Calculations with PBE in VASP 6.6.1 gave the mean nearest-neighbour distance, minimum direct gap and lattice parameter c of 9 crystals of space group P31m that contain nitrogen. These values are collected in the table.

| crystal | mean nearest-neighbour distance (Å) | minimum direct gap (eV) | c (Å) |
|---|---|---|---|
| Al5GaN6 | 1.91 | 3.6 | 5.062 |
| ScAl2Ga3N6 | 1.94 | 2.6 | 5.157 |
| B6As5N | 1.87 | 1.6 | 5.376 |
| B6P5N | 1.80 | 1.3 | 5.134 |
| Ga6AsN5 | 2.02 | 0.8 | 5.460 |
| Al2In3BN6 | 1.83 | 0.8 | 5.389 |
| Al6As3P2N | 2.21 | 0.7 | 6.270 |
| B6Sb5N | 1.97 | 0.6 | 5.797 |
| Mg3Si2SnN6 | 1.85 | 0.4 | 5.370 |

The minimum direct gap ranges from 0.4 eV for Mg3Si2SnN6 to 3.6 eV for Al5GaN6. Crystals with a larger lattice parameter c mostly have a smaller minimum direct gap. Ga6AsN5 and Mg3Si2SnN6 break the tendency. With 5.460 Å, the lattice parameter c of Ga6AsN5 is larger than the 5.370 Å of Mg3Si2SnN6. Its minimum direct gap, 0.8 eV, is larger than the 0.4 eV of Mg3Si2SnN6.

Calculations of this kind do not show whether all these crystals can be made. Some exist only on paper.